### Computed change in volume per atom and distance to the site's neighbours of point defects in crystals that contain antimony

The following change in volume per atom and distance to the site's neighbours of 13 point defects in crystals that contain antimony were calculated with the unnamed code at the PBEsol level.

```
crystal       crystal structure                      defect  change in volume (%)  mean distance to neighbours (Å)
In6SbAs2P3                 P31m   S-doped, cell of 36 atoms                   0.7                           2.6731
Sb4Te5Se                     P1  As-doped, cell of 40 atoms                  -1.4                           2.7545
InSb                       Cmcm  Sn-doped, cell of 24 atoms                  -0.6                           3.0477
In3Sb2P                    P3m1                      25% Ge                  -3.3                           2.6563
SrCu2Sb2                   Cmme  Pb-doped, cell of 30 atoms                   0.6                           2.7118
In3SbTe2                   Immm   P-doped, cell of 30 atoms                  -2.2                           2.7898
FeNiSb                      R3m  Co-doped, cell of 24 atoms                  -0.1                           2.4769
CuSbS2                     Pnma                      25% Ti                   1.3                           2.3552
Bi2Sb4Te7Se2                 Cm                     14.3% I                   2.7                           3.2487
Cd2Sn2Sb3P                   C2  Pb-doped, cell of 32 atoms                   0.6                           2.8320
Sb                         R-3m                    1.85% Au                  -2.2                           2.8650
Ga3Sb2P                    Imm2                      20% Te                   3.4                           2.7228
AlIn4Sb5                     Cm  Si-doped, cell of 30 atoms                  -1.0                           2.6376
```

- The distance to the site's neighbours of Bi2Sb4Te7Se2 with 14.3% I, 3.2487 Å, is the largest distance to the site's neighbours listed, while that of CuSbS2 with 25% Ti, 2.3552 Å, is the smallest distance to the site's neighbours.
- The table gives no sign of a systematic relation between change in volume per atom and distance to the site's neighbours.
- For the 3 crystals that contain tellurium, the mean distance to the site's neighbours comes to 2.9310 Å, while the other crystals give 2.6978 Å.